The electron affinity and band gap of 9 films that contain oxygen have been calculated with HSE06+D3(BJ), using VASP. The results are collected in the following table. The structures used here had been relaxed beforehand with PBEsol.

| crystal | crystal structure | film | electron affinity (eV) | band gap (eV) |
|---|---|---|---|---|
| Gd2O3(0001) | P-3m1 | 17.5 Å | 1.68 | 5.276 |
| SnO2(0001) | P3_121 | 8.3 Å | 5.18 | 3.410 |
| Bi2SeO2(101) | I4/mmm | 7.4 Å | 2.72 | 2.524 |
| Ag2O(111) | – | 11 Å, O at the surface | 4.24 | 1.495 |
| In2O3(0001) | P3_121 | 9.8 Å | 6.18 | 1.783 |
| LaCO(010) | C2/m | 7.9 Å | 1.17 | 4.228 |
| SrCaO2(11-20) | P-6m2 | 5.1 Å | 1.44 | 1.772 |
| MgSnO2(010) | P2_1/m | 5.3 Å | 2.76 | 2.284 |
| SiO2(0001) | P3_121 | 12.7 Å | 4.04 | 5.546 |

The largest electron affinity in the table is found for In2O3(0001) (6.18 eV), the smallest for LaCO(010) (1.17 eV). No consistent trend of the band gap with the electron affinity could be identified in the table.